For 16 crystals of space group I-4m2 I computed the formation energy, volume per atom and maximum zone-centre phonon frequency without LO shift using PET-OMat-S as implemented in UPET. The values are collected below.

| crystal | formation energy (eV/atom) | volume per atom (Å³) | max. phonon at Γ, no LO shift (cm⁻¹) |
|---|---|---|---|
| TiNbCoSi2 | -0.38 | 14.55 | 544.6 |
| ZrSi6C7 | -0.16 | 11.27 | 867.6 |
| Mg2TaBiN4 | -0.43 | 12.42 | 497.8 |
| In5Sb3As2 | -0.15 | 33.69 | 194.3 |
| MnFePd2 | -0.08 | 14.43 | 229.3 |
| Cd2HgTe2Se | -0.40 | 34.30 | 152.9 |
| TaAlAgRu | -0.01 | 15.99 | 269.4 |
| Ge2SnPb2C | 0.66 | 27.35 | 394.4 |
| MgZn2Hg2Te5 | -0.42 | 33.39 | 267.2 |
| Al2TlP3 | -0.33 | 23.02 | 411.1 |
| GeBi2Te2S2 | -0.07 | 28.56 | 223.6 |
| Si4SnC5 | 0.01 | 11.52 | 858.2 |
| Al2InSb5N8 | 0.35 | 16.10 | 619.9 |
| NaFeNiAs2 | -0.31 | 17.50 | 307.0 |
| Ga2TlAs3 | -0.16 | 26.38 | 236.7 |
| AlGa2AsP2 | -0.45 | 21.79 | 422.5 |

Crystals with a larger volume per atom mostly have a lower maximum zone-centre phonon frequency without LO shift, though not without exceptions. Al2TlP3 does not fit this: its volume per atom is larger than that of MnFePd2 (23.02 Å³ against 14.43 Å³), yet its maximum zone-centre phonon frequency without LO shift is higher (411.1 cm⁻¹ against 229.3 cm⁻¹). For the 3 entries that contain silicon, the mean maximum zone-centre phonon frequency without LO shift comes to 756.8 cm⁻¹, compared with 325.1 cm⁻¹ for all others. TaAlAgRu and Al2InSb5N8 are almost equal in volume per atom, at 15.99 Å³ and 16.10 Å³. Their maximum zone-centre phonon frequencies without LO shift, 269.4 cm⁻¹ and 619.9 cm⁻¹, are not. The maximum zone-centre phonon frequency without LO shift ranges from 152.9 cm⁻¹ for Cd2HgTe2Se to 867.6 cm⁻¹ for ZrSi6C7.

Calculations like these do not show whether all of these crystals can be made, and some of them exist only on paper.